**Calculated density, Debye temperature and shear modulus of crystals of three elements**

Using MACE 0.3.16, we computed the density, Debye temperature and shear modulus of 13 crystals of three elements at the MACE-MPA-0 level. The results are listed in the table. The mean atomic mass is included for reference and is fixed by the formula, independent of the calculations.

| crystal | density (g/cm³) | mean atomic mass (u) | elastic Debye temperature (K) | shear modulus (GPa) |
|---|---|---|---|---|
| Li6SeC (P-6m2) | 2.1 | 17 | 417.6 | 18.4 |
| AlGa2N3 (Cmc2_1) | 5.1 | 35 | 661.9 | 103.2 |
| ScVSi2 (Pmma) | 4.2 | 38 | 257.3 | 14.8 |
| Al2CoNi (P2/m) | 5.8 | 43 | 459.2 | 58.5 |
| Ca2PbO4 (Pbam) | 5.8 | 50 | 407.2 | 51.6 |
| Ta2Al3C4 (P6_3/mmc) | 8.0 | 55 | 584.0 | 125.4 |
| AlCoAg (I4mm) | 7.6 | 65 | 357.2 | 51.1 |
| Mn5CuSe6 (R-3) | 5.7 | 68 | 227.8 | 19.3 |
| Nb2AsP (Pmn2_1) | 7.3 | 73 | 483.1 | 101.0 |
| TaNb3P4 (Imm2) | 7.8 | 73 | 504.2 | 112.9 |
| CoCuPd (P-3m1) | 9.7 | 76 | 371.7 | 66.8 |
| TaIr2Mo5 (P-4m2) | 13.9 | 131 | 322.6 | 80.5 |
| PdPt5Sn8 (P2/m) | 11.0 | 145 | 189.9 | 27.6 |

In general, the Debye temperature increases with the shear modulus, so that a higher shear modulus mostly goes along with a higher Debye temperature. For TaIr2Mo5 and Li6SeC the trend is reversed: TaIr2Mo5 has the higher shear modulus of the two (80.5 GPa against 18.4 GPa), while its Debye temperature is lower (322.6 K against 417.6 K). The Debye temperature ranges from 189.9 K for PdPt5Sn8 to 661.9 K for AlGa2N3. Averaged over the 4 crystals that contain aluminium, the Debye temperature is 515.6 K, against 353.5 K for the others.